**Values of density of states near the Fermi level and work function for films that contain oxygen**

The following table covers 8 films that contain oxygen. It shows their calculated density of states near the Fermi level and work function, obtained with LDA in Quantum ESPRESSO. These results rest on structures relaxed with PBEsol, which is another method than the one used here.

<table>
<tr><th>crystal</th><th>crystal structure</th><th>film</th><th>DOS within 0.2 eV of the Fermi level (states/eV per atom)</th><th>work function (eV)</th></tr>
<tr><td>Sr2VO4(001)</td><td>–</td><td>13 Å, Sr at the surface</td><td>0.37</td><td>2.126</td></tr>
<tr><td>RuO2(001)</td><td>–</td><td>8 Å, Ru at the surface</td><td>0.50</td><td>4.686</td></tr>
<tr><td>SrVPbO4(001)</td><td>–</td><td>13 Å, Pb at the surface</td><td>0.40</td><td>3.058</td></tr>
<tr><td>RuPbO4(100)</td><td>P-42_1m</td><td>9.5 Å</td><td>0.44</td><td>5.651</td></tr>
<tr><td>OsO2(001)</td><td>rutile</td><td>9.6 Å</td><td>0.39</td><td>4.477</td></tr>
<tr><td>TiNbO4(100)</td><td>I-4m2</td><td>7.8 Å</td><td>0.19</td><td>4.151</td></tr>
<tr><td>Fe2O3(0001)</td><td>R-3c</td><td>6.6 Å</td><td>0.86</td><td>4.612</td></tr>
<tr><td>Ir2Ru3O10(001)</td><td>–</td><td>8 Å, Ir at the surface</td><td>0.88</td><td>5.161</td></tr>
</table>

The highest density of states near the Fermi level in this set belongs to Ir2Ru3O10(001), and the lowest density of states near the Fermi level belongs to TiNbO4(100). Their values are 0.88 states/eV per atom and 0.19 states/eV per atom. Sorting the rows by work function reveals a pattern. Crystals whose work function is larger tend to have a density of states near the Fermi level that is higher, though not in every case. The tendency does not hold everywhere. Take RuPbO4(100) and Fe2O3(0001). The work function of RuPbO4(100) is 5.651 eV and that of Fe2O3(0001) is 4.612 eV, so RuPbO4(100) has the larger work function. Even so, the density of states near the Fermi level of RuPbO4(100) is lower than that of Fe2O3(0001), 0.44 states/eV per atom compared with 0.86 states/eV per atom.